I ran HLE16 calculations in VASP 6.6.1 for 11 crystals that contain tellurium, and the table collects the resulting band gaps. Before these calculations, the structures had been relaxed with a different method, r2SCAN. The mean atomic mass column comes from the chemical formula alone, not from the calculations.

| crystal | structure | mean atomic mass (u) | band gap (eV) |
|---|---|---|---|
| Ca2TeS | R-3m | 59.95 | 2.30 |
| Mg2TeS | I-42d | 52.07 | 3.57 |
| AlGaCu2Te2Se2 | C2 | 79.62 | 1.37 |
| Sr2TeS | R-3m | 83.72 | 2.94 |
| Cu2GeTeS2 | Imm2 | 65.24 | 0.76 |
| Mg2TeS | R-3m | 52.07 | 1.15 |
| ZnTe | zinc blende | 96.49 | 2.12 |
| AlAgTe2 | I-42d | 97.51 | 1.89 |
| MgTe | wurtzite | 75.95 | 3.41 |
| Mg3ZnTe4 | P-43m | 81.09 | 2.83 |
| BeTe | zinc blende | 68.31 | 3.23 |

Comparing the mean atomic mass with the band gap across the table, no obvious trend shows up. The band gap is largest for Mg2TeS (I-42d), with 3.57 eV, and smallest for Cu2GeTeS2, with 0.76 eV.